The following table collects calculated values of the density of states near the Fermi level, distance to the site's neighbours and substitution energy for 17 chlorine-doped crystals. Each value was obtained with PBEsol, as implemented in VASP.

| crystal | crystal structure | defect | DOS within 0.4 eV of the Fermi level (states/eV per atom) | mean distance to neighbours (Å) | substitution energy (eV) |
|---|---|---|---|---|---|
| RuO2 | P4_2/mnm | Cl-doped, cell of 24 atoms | 0.628 | 2.201 | 2.5 |
| Ti5S8 | C2/m | Cl-doped, cell of 26 atoms | 0.565 | 2.557 | 0.1 |
| IrRuO4 | Cmmm | Cl-doped, −1.5% biaxial strain in the (100) plane, cell of 24 atoms | 0.507 | 2.190 | 3.0 |
| RhIr3O8 | Cmmm | Cl-doped, cell of 24 atoms | 0.493 | 2.200 | 2.9 |
| SrCaIr3O8 | R3m | Cl-doped, cell of 26 atoms | 0.456 | 2.354 | 2.0 |
| LaTi2BiO6 | R32 | Cl-doped, cell of 30 atoms | 0.445 | 2.505 | 3.4 |
| PtBiTe | P2_13 | Cl-doped, cell of 24 atoms | 0.435 | 2.808 | 0.4 |
| HfTiN2 | P4/mmm | Cl-doped, +2% biaxial strain in the (001) plane, cell of 32 atoms | 0.411 | 2.428 | 4.8 |
| TiN | rock salt | Cl-doped, cell of 32 atoms | 0.399 | 2.365 | 4.0 |
| Zr3TiN4 | P4/mmm | Cl-doped, cell of 32 atoms | 0.390 | 2.468 | 4.3 |
| Ti4TaAl2C3 | R3m | Cl-doped, cell of 40 atoms | 0.376 | 2.271 | 1.1 |
| ZrHf2TiN4 | Pmmm | Cl-doped, cell of 32 atoms | 0.347 | 2.467 | 4.6 |
| Ta4NbC5 | R-3m | Cl-doped, cell of 40 atoms | 0.324 | 2.498 | 3.1 |
| ZrHf5N6 | P2/m | Cl-doped, cell of 24 atoms | 0.308 | 2.481 | 5.1 |
| Zr4CN3 | P2/m | Cl-doped, cell of 32 atoms | 0.260 | 2.484 | 3.0 |
| InCu3O2 | R-3m | Cl-doped, cell of 24 atoms | 0.185 | 2.689 | 1.2 |
| KB6 | Pm-3m | Cl-doped, cell of 28 atoms | 0.101 | 2.243 | 0.8 |

The substitution energy ranges from 0.1 eV for Cl-doped Ti5S8 to 5.1 eV for Cl-doped ZrHf5N6. In this table, the density of states near the Fermi level and the substitution energy show no clear relation. A mean substitution energy of 4.8 eV is found for the 3 crystals that contain hafnium. The rest of the table gives a mean of 2.3 eV.

The defect energies are for neutral defects. They refer to atoms exchanged with the pure elements.